Calculated minimum direct gap and electron affinity for films that contain arsenic

For 14 films that contain arsenic, the minimum direct gap and electron affinity given below were obtained from r2SCAN calculations performed in VASP. Before these calculations, all structures were relaxed with PBE.

| crystal | crystal structure | film | minimum direct gap (eV) | electron affinity (eV) |
|---|---|---|---|---|
| AlAs(11-20) | wurtzite | 4.0 Å | 2.451 | 3.63 |
| AlIn2AsP2(100) | Imm2 | 4.2 Å | 2.290 | 3.55 |
| In2AsP(11-20) | R3m | 4.3 Å | 1.998 | 3.49 |
| In5As3P2(11-20) | R3m | 4.3 Å | 1.964 | 3.50 |
| Ga5Sb2As2P(100) | Imm2 | 4.2 Å | 1.735 | 3.82 |
| Al2GaAs3(100) | – | 10 Å, As at the surface | 1.533 | 4.35 |
| Al3Ga2As5(100) | – | 8 Å, As at the surface | 1.470 | 4.02 |
| In5AsP4(100) | I-4m2 | 8.5 Å | 1.397 | 3.97 |
| Al3AsP2(11-20) | P3m1 | 9.9 Å | 1.375 | 4.58 |
| TiTl2As2S6(10-10) | P-3 | 11.4 Å | 1.242 | 3.92 |
| Al4Ga2Sb3As3(100) | – | 8 Å, Sb at the surface | 1.186 | 4.03 |
| Ga3Sb2As(100) | Imm2 | 8.6 Å | 1.168 | 3.97 |
| GaIn2Sb2As(100) | Imm2 | 8.9 Å | 1.025 | 3.84 |
| TaNbAsP(010) | Imm2 | 3.4 Å | 0.180 | 4.81 |

The smallest minimum direct gap in the table is that of TaNbAsP(010) (0.180 eV), and the largest minimum direct gap is that of AlAs(11-20) (2.451 eV). The data show a tendency for the minimum direct gap to be smaller in crystals whose electron affinity is larger. Comparing Al2GaAs3(100) with GaIn2Sb2As(100) gives a counterexample. The electron affinity of Al2GaAs3(100) (4.35 eV) exceeds that of GaIn2Sb2As(100) (3.84 eV), while the minimum direct gap of Al2GaAs3(100) (1.533 eV) is larger than that of GaIn2Sb2As(100) (1.025 eV).